Computed formation energies for crystals of space group Imm2

Using PBEsol in GPAW, we computed the formation energies of 12 crystals of space group Imm2. The table summarizes what came out. Unlike the other columns, the mean atomic mass needs no calculation, since the formula alone determines it.

| crystal | formation energy (eV/atom) | mean atomic mass (u) |
|---|---|---|
| Ta3NbN4 | -1.341 | 86.47 |
| Cs2SnI4Br2 | -1.236 | 116.88 |
| Ba4LiAuPt2As4 | -0.939 | 120.26 |
| RbSrBi | -0.475 | 127.36 |
| Ti5NiSi3Ge3 | -0.444 | 50.01 |
| Cd5Te4S | -0.415 | 110.45 |
| Al3GaSbAs3 | -0.303 | 62.15 |
| GaIn4As5 | -0.215 | 90.36 |
| GaSb2As3 | 0.003 | 89.67 |
| Si7Ge3 | 0.016 | 41.45 |
| Si7Sn3 | 0.108 | 55.27 |
| MoSi2C3 | 0.261 | 31.36 |

- Of the crystals listed, MoSi2C3 has the highest formation energy (0.261 eV/atom) and Ta3NbN4 has the lowest formation energy (-1.341 eV/atom).
- The table shows an inverse tendency between mean atomic mass and formation energy. A higher mean atomic mass mostly comes with a lower formation energy.
- GaSb2As3 and Ti5NiSi3Ge3 go against this tendency. The mean atomic mass of GaSb2As3 (89.67 u) is higher than that of Ti5NiSi3Ge3 (50.01 u), yet its formation energy (0.003 eV/atom) is higher than the formation energy of Ti5NiSi3Ge3 (-0.444 eV/atom).
- The 4 crystals that contain silicon have a mean formation energy of -0.015 eV/atom. The others average -0.615 eV/atom.